Listed below are the band gaps of 13 crystals that contain aluminium, as calculated with HSEsol in the unnamed plane-wave code. The crystal structures had been relaxed with PBEsol before these calculations. Unlike the other columns, the mean atomic mass is simply worked out from the formula.

| crystal | structure | band gap (eV) | mean atomic mass (u) |
|---|---|---|---|
| Al3In2As4P | Imm2 | 1.49 | 64 |
| AlIn4Sb2N3 | Cm | 0.00 | 77 |
| GaAlP2 | Pmc2_1 | 2.06 | 40 |
| AlAu2 | I4/mcm | 0.00 | 140 |
| Al2In3Sb5 | Imm2 | 1.05 | 101 |
| AlGa2SbAs2 | Imm2 | 1.17 | 73 |
| Al2GaIn2Sb5 | R3m | 0.60 | 96 |
| AlGaO3 | R-3c | 4.73 | 29 |
| Al3In2As2P3 | Cm | 1.61 | 55 |
| ZnAlGaSe4 | I-4 | 2.87 | 68 |
| AlInAsP | R3m | 1.53 | 62 |
| AlGa4As3P2 | I-4m2 | 1.98 | 59 |
| AlIn4As3P2 | I-4m2 | 1.12 | 77 |

- If you take only the 6 crystals that contain gallium, the mean band gap is 2.23 eV, compared with 0.97 eV for the rest.
- In most cases, the crystal with the higher mean atomic mass has the smaller band gap.
- This does not hold for ZnAlGaSe4 and Al3In2As2P3. The mean atomic mass of ZnAlGaSe4 is higher (68 u against 55 u), but its band gap of 2.87 eV is larger than the 1.61 eV of Al3In2As2P3.